The table below lists the density and mean nearest-neighbour distance of 8 crystals of space group P4/mmm that contain oxygen, calculated with rVV10 in VASP. Unlike the other columns, the mean atomic mass is derived from the formula alone and was not calculated.

```
crystal  mean atomic mass (u)  density (g/cm³)  mean nearest-neighbour distance (Å)
HgPb3O4                110.77           10.345                                 2.46
ZnPb3O4                 93.87            8.883                                 2.23
MgPb3O4                 88.74            8.489                                 2.26
InAuO2                  85.95            9.202                                 2.26
ScAuO2                  68.48            7.678                                 2.20
AlAuO2                  63.99            8.045                                 2.04
ZnO                     40.69            4.689                                 2.03
MgO                     20.15            2.127                                 2.00
```

No crystal in the table exceeds the mean nearest-neighbour distance of HgPb3O4, which is 2.46 Å, and none falls below that of MgO, which is 2.00 Å. Crystals with a larger mean nearest-neighbour distance tend to have a higher density as well, although the relation is not strict. The tendency does not hold for MgPb3O4 and ZnPb3O4: with 2.26 Å the mean nearest-neighbour distance of MgPb3O4 is larger than the 2.23 Å of ZnPb3O4, while the density of MgPb3O4, 8.489 g/cm³, is lower than that of ZnPb3O4, 8.883 g/cm³.